Table of maximum atomic spin moment and degree of spin polarisation near the Fermi level for crystals of space group P-4m2

For 10 crystals of space group P-4m2, we calculated the maximum atomic spin moment and degree of spin polarisation near the Fermi level with r2SCAN+rVV10, using VASP, and gathered the results in the table. The structures themselves were not relaxed in these calculations. That step had been done earlier with PBEsol. Unlike the other properties, the mean atomic mass needs no calculation beyond simple arithmetic, since it comes straight from the formula.

| crystal | max. spin moment of an atom (μB) | mean atomic mass (u) | degree of spin polarisation (%) |
|---|---|---|---|
| Li2VSe2 | 2.6 | 44.6 | 100 |
| TiNbO4 | 0.5 | 34.1 | 98 |
| FeCo2Ni4Pd | 3.0 | 64.4 | 63 |
| MnFeCo3Ni3 | 3.4 | 58.0 | 61 |
| Fe2Co3Ni3 | 3.0 | 58.1 | 57 |
| MnFeCo2Ni4 | 3.4 | 57.9 | 57 |
| MnCoNi3Pd3 | 3.8 | 76.2 | 54 |
| MnFeNi3Pd3 | 3.8 | 75.8 | 48 |
| MnFeNi3Pt3 | 3.8 | 109.0 | 35 |
| La2CoCuSb4 | 1.7 | 110.9 | 21 |

Of all the crystals here, Li2VSe2 has the highest degree of spin polarisation near the Fermi level (100 %) and La2CoCuSb4 the lowest (21 %). There is a clear tendency here for a higher mean atomic mass to come with a lower degree of spin polarisation near the Fermi level. FeCo2Ni4Pd and MnFeCo2Ni4 go against this trend. FeCo2Ni4Pd has the higher mean atomic mass (64.4 u against 57.9 u), yet its degree of spin polarisation near the Fermi level is higher, at 63 % against 57 %.